Calculated surface energy and band gap of films with (11-20) faces

Using the unnamed code with r2SCAN+D3(BJ), the surface energy and band gap were calculated for 10 films with (11-20) faces, and the results are collected below.

```
crystal            crystal structure    film  surface energy (J/m²)  band gap (eV)
NaAuSe(11-20)               P6_3/mmc   4.4 Å                   0.52           1.09
ScInN2(11-20)                   R-3m   8.2 Å                   2.65           0.31
HfP(11-20)                  P6_3/mmc   9.1 Å                   2.17           0.00
KClO3(11-20)                     R3m  14.3 Å                   0.27           5.64
GaInS3(11-20)                    R3c   9.5 Å                   0.56           1.50
ScAlO3(11-20)                    R3c  10.2 Å                   1.96           4.48
NbN(11-20)                 NiAs type   6.0 Å                   3.30           0.00
InBiO3(11-20)                    R3c  11.7 Å                   1.27           2.69
Zn2BeTeSe2(11-20)               P3m1   8.0 Å                   0.56           2.60
MgZn2N2(11-20)                 P-3m1   6.6 Å                   1.72           1.02
```

As a rule, though not without exception, the crystals with a larger band gap show a lower surface energy. ScAlO3(11-20) and NaAuSe(11-20) run against this tendency. The band gap of ScAlO3(11-20) is larger (4.48 eV against 1.09 eV), yet its surface energy is higher (1.96 J/m² against 0.52 J/m²). Averaged over the 3 crystals that contain oxygen, the band gap is 4.27 eV. For the remaining crystals the mean is 0.93 eV.